We ran LDA calculations in Quantum ESPRESSO for 10 crystals of three elements. The table shows the resulting mean nearest-neighbour distance, refractive index, minimum optical phonon frequency and density.

| crystal | structure | mean nearest-neighbour distance (Å) | long-wavelength refractive index | min. optical phonon at Γ (cm⁻¹) | density (g/cm³) |
|---|---|---|---|---|---|
| HfPtGe | half-Heusler | 2.63 | 4.1 | 177.10 | 13.262 |
| YScN2 | P3m1 | 2.16 | 2.7 | 228.78 | 4.551 |
| ScInN2 | P-4m2 | 2.09 | 2.6 | 161.07 | 5.426 |
| LiBS2 | P3m1 | 1.95 | 2.5 | 123.92 | 2.376 |
| PbClF | half-Heusler | 2.77 | 2.1 | 56.01 | 6.616 |
| CsBr2F | P4/mmm | 2.50 | 2.0 | 50.13 | 4.335 |
| CsSrH3 | cubic perovskite | 2.56 | 1.9 | 68.73 | 3.529 |
| SrHF | half-Heusler | 2.46 | 1.7 | 235.86 | 3.909 |
| BaClF | half-Heusler | 2.91 | 1.7 | 101.27 | 4.212 |
| H4NF | P6_3mc | 1.15 | 1.4 | 57.40 | 1.072 |

The density tends to follow the refractive index. Higher values of one mostly come with higher values of the other. LiBS2 breaks the pattern when set beside BaClF. Its refractive index is higher (2.5 against 1.7). Its density, however, is lower (2.376 g/cm³ against 4.212 g/cm³). The tendency also fails for YScN2 and PbClF. YScN2 has a higher refractive index than PbClF (2.7 vs. 2.1). Its density, however, is lower than that of PbClF (4.551 g/cm³ vs. 6.616 g/cm³).